The table lists the volume per atom and formation energy of 10 crystals that contain arsenic, calculated with MACE-MPA-0 in MACE. These calculations did not show whether all of these crystals can be made, and some exist only on paper.

| crystal | volume per atom (Å³) | formation energy (eV/atom) |
|---|---|---|
| Fe6Ni2As3P (Pm) | 12.2 | −0.2046 |
| Nb2PbAs2O9 (I4/mmm) | 13.6 | −1.8967 |
| AlAsO4 (P3_121) | 14.8 | −2.1536 |
| NiAs2 (Pnnm) | 16.6 | −0.2591 |
| GaInAsP (Pc) | 25.0 | −0.3067 |
| Ga2In4Sb3As3 (Amm2) | 25.4 | 0.0129 |
| GaIn3As3P (Pmm2) | 27.4 | −0.2601 |
| Ca6As2TeC (P4/mmm) | 31.6 | −0.3130 |
| In5Sb2As3 (Imm2) | 32.2 | −0.1809 |
| La3PbAs3S (P-6m2) | 33.4 | −1.0984 |

Across the entries, the volume per atom and the formation energy varied without a clear pattern between them.